Crystals that contain selenium: calculated refractive index at 589 nm, volume per atom and onset of strong absorption

For each of the 11 crystals that contain selenium below, the refractive index at 589 nm, volume per atom and onset of strong absorption were calculated with HSE06, using VASP 6.6.1.

```
crystal             refractive index at 589 nm  volume per atom (Å³)  onset of absorption above 10 per μm (eV)
Mg3ZnSe2S2 (Cmm2)                        2.154                 23.63                                       4.6
Mg4Se3O (Pm-3m)                          2.360                 17.98                                       4.3
Al2TeSeS (Cc)                            2.431                 27.24                                       3.7
Al3GaTe2Se2S2 (P1)                       2.477                 27.37                                       3.6
Ga2TeSeS (Cc)                            2.605                 27.76                                       3.5
AlGaAg2Se4 (I-4)                         2.719                 24.92                                       3.3
ZnCuAgSiSe4 (I-4)                        2.755                 22.95                                       3.0
CuBSe2 (I-42d)                           2.848                 16.96                                       3.7
AlGaAu2Se4 (I-4)                         2.965                 24.40                                       2.5
MgPb2SeS2 (I4/mmm)                       3.760                 24.83                                       2.3
MgSn2SeS2 (I4/mmm)                       4.009                 23.89                                       1.6
```

The volume per atom shows no obvious dependence on the onset of strong absorption across the table. Among the 3 crystals that contain tellurium, the volume per atom averages 27.46 Å³. Among the remaining crystals it averages 22.45 Å³.